Calculations with r2SCAN+rVV10 in the unnamed code gave the density of states near the Fermi level, distance to the site's neighbours and change in volume per atom of 9 point defects in crystals that contain titanium, which are listed in the table.

| crystal | crystal structure | defect | DOS within 0.4 eV of the Fermi level (states/eV per atom) | mean distance to neighbours (Å) | change in volume (%) |
|---|---|---|---|---|---|
| Ti2Rh | I4/mmm | 10% Nb | 0.55 | 2.90 | 1.054 |
| Ti2AlN | P6_3/mmc | Se-doped, cell of 32 atoms | 0.44 | 2.32 | 4.456 |
| Zr2Hf2TiN5 | R3m | Sn-doped, cell of 40 atoms | 0.33 | 2.22 | 0.806 |
| TiCoSi | P-62m | Ni-doped, cell of 27 atoms | 0.62 | 2.62 | 0.199 |
| TiW2CN2 | P-6m2 | Mo-doped, cell of 24 atoms | 0.23 | 2.17 | -0.078 |
| Ti2Cu | I4/mmm | 11.1% Ni | 0.64 | 2.74 | -0.589 |
| Ti3TaSi3Ge | Pmm2 | Ga-doped, cell of 32 atoms | 0.53 | 2.77 | -0.207 |
| TiCo2 | cubic Laves | Hf-doped, cell of 24 atoms | 1.30 | 2.79 | 1.304 |
| Ti2Te2C | I4/mmm | P-doped, cell of 25 atoms | 0.53 | 2.46 | -1.192 |

A higher density of states near the Fermi level tended to go with a larger distance to the site's neighbours in this table. Ni-doped TiCoSi and Ga-doped Ti3TaSi3Ge did not fit this. The density of states near the Fermi level of Ni-doped TiCoSi was higher (0.62 states/eV per atom against 0.53 states/eV per atom), but its distance to the site's neighbours, 2.62 Å, was smaller than the 2.77 Å of Ga-doped Ti3TaSi3Ge. The 3 crystals that contain nitrogen averaged 2.24 Å in distance to the site's neighbours, while all other crystals averaged 2.71 Å. Ti2Rh with 10% Nb came out with the largest distance to the site's neighbours (2.90 Å), while Mo-doped TiW2CN2 had the smallest (2.17 Å).